**Point defects in crystals that contain selenium: maximum gap near the Fermi level and substitution energy**

For 10 point defects in crystals that contain selenium, the maximum gap near the Fermi level and substitution energy were calculated with PBE. The calculations were done in GPAW. The table shows the results.

```
crystal     crystal structure                             defect  max. gap near the Fermi level (eV)  substitution energy (eV)
ZnCdSe2                   R3m         In-doped, cell of 28 atoms                                0.53                       0.9
Zn3CdSe4                P-43m         Mg-doped, cell of 32 atoms                                1.03                      -1.3
GaInSeS                     –  Mg-doped, sheet, cell of 36 atoms                                0.90                      -0.2
Zn5HgSe3S3               P3m1         As-doped, cell of 36 atoms                                0.48                       1.6
Pb5Se3S2                 C2/m         Bi-doped, cell of 30 atoms                                0.29                       0.9
Zn5SeS4                   I-4         Hg-doped, cell of 30 atoms                                1.57                       1.4
TlAgSe                   Pnma         Cl-doped, cell of 24 atoms                                0.64                      -0.1
MgPbSeS                   R3m         As-doped, cell of 28 atoms                                0.66                       1.9
GeSe                        –  As-doped, sheet, cell of 32 atoms                                1.39                       1.4
ZnCd2HgSe4                 Cm         Al-doped, cell of 32 atoms                                0.27                      -0.7
```

I could not find a clear trend between the maximum gap near the Fermi level and the substitution energy in this table. The table spans values of the substitution energy from -1.3 eV to 1.9 eV. The top value is found for As-doped MgPbSeS. The bottom value is found for Mg-doped Zn3CdSe4. Every defect in this list is neutral. Atoms are exchanged with the pure elements to form it, and the energies are given on that basis.